Here are 9 crystals of three elements with their maximum atomic spin moments. The values were calculated with LDA, using VASP. The crystal structures themselves had been relaxed beforehand with a different method, PBEsol. The mean atomic mass is fixed by the formula, so it is not something the calculations produced.

| crystal | structure | max. spin moment of an atom (μB) | mean atomic mass (u) |
|---|---|---|---|
| RuWO5 | P4/nmm | 0.00 | 52 |
| CaCo2Pb9 | P6/mmm | 0.00 | 169 |
| CuRh2O4 | spinel | 0.12 | 48 |
| CaCd9Co2 | P6/mmm | 0.80 | 97 |
| MgNiO2 | R-3m | 1.50 | 29 |
| Co2CuAg | Cm | 1.53 | 72 |
| MgCrO2 | R-3m | 1.96 | 27 |
| Fe5Ni4Pt3 | Pm | 2.65 | 92 |
| ZrMnCu2 | P4mm | 3.17 | 68 |

There is no clear pattern linking the maximum atomic spin moment to the mean atomic mass in these data.